## Crystals of space group R-3m, effective hole mass and band gap

I calculated the effective hole mass and band gap of 11 crystals of space group R-3m with LDA (VWN), using FLEUR, and collected the results in the table below. I took the crystal structures as relaxed with PBEsol and did not relax them again. I used LDA (VWN) for the band gaps, which usually come out smaller than measured values.

| crystal | hole mass (mₑ) | band gap (eV) |
|---|---|---|
| CdPb3S4 | 0.282 | 0.5 |
| CsYTe2 | 0.318 | 1.1 |
| ScInN2 | 0.409 | 1.8 |
| MgBeSe2 | 0.416 | 0.9 |
| MgGeO2 | 0.511 | 1.0 |
| YInN2 | 0.619 | 1.7 |
| Al4InN5 | 0.656 | 2.7 |
| Zr3Ge3N8 | 0.670 | 1.1 |
| Sc3GaN4 | 0.690 | 0.4 |
| CsBiS2 | 0.717 | 1.2 |
| RbBiTe2 | 0.799 | 1.0 |

In this table I see no clear relation between the effective hole mass and the band gap.